## Survey of mean nearest-neighbour distance and density across crystals that contain indium

We consider 19 crystals that contain indium. Their mean nearest-neighbour distance and density were computed in SevenNet 0.13.0 at the SevenNet-0 level and are listed below.

```
crystal      structure  mean nearest-neighbour distance (Å)  density (g/cm³)
Ca3In2Bi4         Pnnm                               3.0985              6.6
In8Cu2AgAu        P422                               2.8785              8.5
InSb          wurtzite                               2.8736              5.4
Li3In2            R-3m                               2.8489              4.3
In2Co           I4/mmm                               2.7462              8.5
TaInS2           P-6m2                               2.5890              6.9
MnInNi2         P4/mmm                               2.5858              8.5
In4AsP3             Cm                               2.5825              4.8
InAgSeS     I2_12_12_1                               2.5682              5.1
GaIn2As3            Cc                               2.5568              5.3
In2AsN           P-4m2                               2.3534              5.9
YScGaInN4         Pmm2                               2.2376              6.3
Sc6GaInN8         C2/m                               2.2178              5.1
AlIn2AsN2         P3m1                               2.1436              5.8
Mn6InSnC2       P4/mmm                               2.1195              8.1
Mn6GaInC2       P4/mmm                               2.0791              7.7
TaInN2F2         P-4m2                               2.0785              8.6
GaInO3            R-3c                               2.0279              6.8
Ga5InN6             Cm                               1.9762              6.1
```

In this table, the density and the mean nearest-neighbour distance show no clear relation. Compare TaInS2 and GaInO3. Their density is nearly the same, 6.9 g/cm³ and 6.8 g/cm³. Their mean nearest-neighbour distance, however, differs clearly: 2.5890 Å and 2.0279 Å. The 3 crystals that contain manganese have a mean density of 8.1 g/cm³. For the others, the mean is 6.2 g/cm³. The density reaches its maximum for TaInN2F2 and its minimum for Li3In2. The two values are 8.6 g/cm³ and 4.3 g/cm³.